# Computed Young's modulus and bulk modulus: crystals of three elements

We calculated the Young's modulus and bulk modulus for 6 crystals of three elements and collected the results in the table below. The method was MACE-MPA-0, and the program was MACE 0.3.16. We did not calculate the mean atomic mass. It came straight from the formula of each crystal.

```
crystal                    Young's modulus (GPa)  bulk modulus (GPa)  mean atomic mass (u)
WSiGe (Fdd2)                               320.2              259.14                 94.85
CaTiO3 (cubic perovskite)                  255.7              180.22                 27.19
MgBe3O4 (P3m1)                             201.1              162.44                 14.42
Zr2SiN4 (Imma)                             188.3              182.34                 38.08
Zn3CuO4 (P3m1)                              86.2              128.31                 40.46
Li9SbAs2 (Immm)                             69.1               40.21                 27.84
```

The Young's modulus and the bulk modulus tended to move together. Crystals whose Young's modulus was higher mostly had a bulk modulus that was higher. The trend breaks for CaTiO3 and Zr2SiN4. Although the Young's modulus of CaTiO3 is higher (255.7 GPa, compared with 188.3 GPa for Zr2SiN4), the bulk modulus of CaTiO3 is lower (180.22 GPa, compared with 182.34 GPa).